**Crystals of two elements, computed formation energy, mean nearest-neighbour distance and density**

For 17 crystals of two elements, formation energy, mean nearest-neighbour distance and density were calculated with SevenNet-l3i5, using SevenNet. The results are tabulated below. Atomic masses were taken from the formulas. They are not calculation output.

```
crystal,structure,formation energy (eV/atom),mean nearest-neighbour distance (Å),mean atomic mass (u),density (g/cm³)
Ga2O3,C2/m,-1.8496,1.887,37.5,5.7
TiF2,fluorite,-2.7789,2.247,28.6,4.1
HfC,rock salt,-1.0021,2.325,95.3,12.6
NiSi,C2/c,-0.3267,2.369,43.4,6.3
CoCu3,Fm-3m,0.1484,2.462,62.4,9.0
Ni5Pt,C2/m,-0.0050,2.490,81.4,11.4
GdNi5,P6/mmm,-0.3448,2.494,75.1,9.1
Cu3Pt,Cu3Au type,-0.1664,2.633,96.4,12.4
RuRe,P-3m1,-0.0220,2.680,143.6,16.6
PdPt,CsCl type,0.0614,2.734,150.8,15.9
TiW,Cmmm,-0.0700,2.735,115.9,11.9
CuTe,rock salt,0.0119,2.743,95.6,7.7
RuRe5,P-62m,-0.0500,2.749,172.0,19.1
InAu2,P6_3/mmc,-0.1254,2.833,169.6,14.3
CdTe,P3_221,-0.3701,2.898,120.0,6.2
Mg5Zn3,Amm2,-0.0396,2.924,39.7,3.4
Hf2Cd,I4/mmm,-0.0878,3.060,156.5,11.9
```

As a rule, the mean atomic mass is higher in crystals whose mean nearest-neighbour distance is larger. The tendency does not hold for Mg5Zn3 and Cu3Pt. Despite a larger mean nearest-neighbour distance (2.924 Å against 2.633 Å), Mg5Zn3 has a lower mean atomic mass, 39.7 u against 96.4 u. Mean nearest-neighbour distance is largest for Hf2Cd, at 3.060 Å, and smallest for Ga2O3, at 1.887 Å.